Band gap and mean nearest-neighbour distance for films that contain mercury

The table below lists the band gap and mean nearest-neighbour distance of 12 films that contain mercury, calculated at the LDA level with Quantum ESPRESSO.

\begin{tabular}{lrrrr}
\hline
crystal & crystal structure & film & band gap (eV) & mean nearest-neighbour distance (Å) \\
\hline
Zn3Hg2Te4Se(010) & Imm2 & 6.5 Å & 0.718 & 2.5851 \\
Ag3Hg(111) & Cu3Au type & 9.4 Å & 0.000 & 2.8565 \\
ZnHgF4(100) & Cmmm & 14.0 Å & 1.257 & 2.0431 \\
Hg3TeS2(11-20) & P3m1 & 6.4 Å & 0.715 & 2.5204 \\
Zn3Hg3Br2F10(100) & – & 10 Å, Br at the surface & 0.000 & 2.1050 \\
LiHg3(0001) & P6\_3/mmc & 9.4 Å & 0.000 & 2.9294 \\
ZnHgTeSe(11-20) & R3m & 6.4 Å & 1.122 & 2.5027 \\
CdHgSeS(11-20) & P3m1 & 4.2 Å & 1.727 & 2.4535 \\
Zn3Hg3Cl2F10(100) & – & 10 Å, Cl at the surface & 0.419 & 2.0961 \\
CoHgPd2O4(100) & C2/m & 11.8 Å & 0.000 & 1.8895 \\
MgHgSe2(11-20) & P3m1 & 6.4 Å & 1.605 & 2.5269 \\
HgPd(110) & P4/mmm & 10.6 Å & 0.000 & 2.7661 \\
\hline
\end{tabular}

Comparing mean nearest-neighbour distance with band gap across the table shows no obvious pattern. A similar mean nearest-neighbour distance does not guarantee a similar band gap. Hg3TeS2(11-20) (2.5204 Å) and MgHgSe2(11-20) (2.5269 Å) have band gaps of 0.715 eV and 1.605 eV respectively. LiHg3(0001) shows the largest mean nearest-neighbour distance in the table, at 2.9294 Å, whilst CoHgPd2O4(100) shows the smallest, at 1.8895 Å.